## Calculated bulk modulus, lattice parameter a and elastic constant C44 for crystals of space group P-62m

Below are bulk modulus, lattice parameter a and elastic constant C44 of 6 crystals of space group P-62m. All values come from LDA calculations in SIESTA 5.4.2.

| crystal | bulk modulus (GPa) | a (Å) | C44 (GPa) |
|---|---|---|---|
| MgAuP | 109.8 | 6.73 | 7.12 |
| Mg4AsCl5 | 41.9 | 7.37 | 12.47 |
| Mg4AsBr5 | 35.7 | 7.69 | 13.38 |
| Mg4AsBr3Cl2 | 39.1 | 7.40 | 13.78 |
| MgAgP | 97.1 | 6.70 | 17.45 |
| NaCaP | 50.2 | 7.24 | 39.55 |

There is no evident relation between the lattice parameter a and the elastic constant C44 among the crystals listed. The elastic constant C44 ranges from 7.12 GPa for MgAuP to 39.55 GPa for NaCaP.